The table lists the lattice parameter b and lattice parameter a of 10 crystals of space group Fmm2 that contain arsenic, calculated with r2SCAN in the unnamed plane-wave code. Mean atomic masses were taken from the formulas and did not come from the calculations. The calculations did not settle whether every crystal listed can be made. Some are known only on paper.

```
crystal,b (Å),a (Å),mean atomic mass (u)
GaIn3Sb2As2,8.831,8.7786,100.94
Al6Ag2AsP3Te4,8.146,8.1434,65.99
Al2Ga2As3P,7.952,7.9518,56.14
AlGaIn2As2P2,8.184,8.1332,67.27
Al3BAs2P2,7.612,7.5630,37.94
GaIn3As2P2,8.349,8.3201,78.25
Ga3InSb2As2,8.515,8.4907,89.67
Al2Ga2AsP3,7.805,7.8042,45.16
Ga3InAs2P2,8.030,8.0077,66.97
AlB3As2P2,6.976,6.9185,33.90
```

The largest lattice parameter a was found for GaIn3Sb2As2, at 8.7786 Å. The smallest lattice parameter a belonged to AlB3As2P2, at 6.9185 Å. As a tendency, the lattice parameter a was larger for crystals with a larger lattice parameter b. AlGaIn2As2P2 and Al6Ag2AsP3Te4 did not follow this tendency. AlGaIn2As2P2 had the larger lattice parameter b of the two (8.184 Å against 8.146 Å), but its lattice parameter a of 8.1332 Å was smaller than the 8.1434 Å of Al6Ag2AsP3Te4. Of the entries, 7 contain gallium. Their mean lattice parameter a was 8.2123 Å, compared with 7.5416 Å for the others.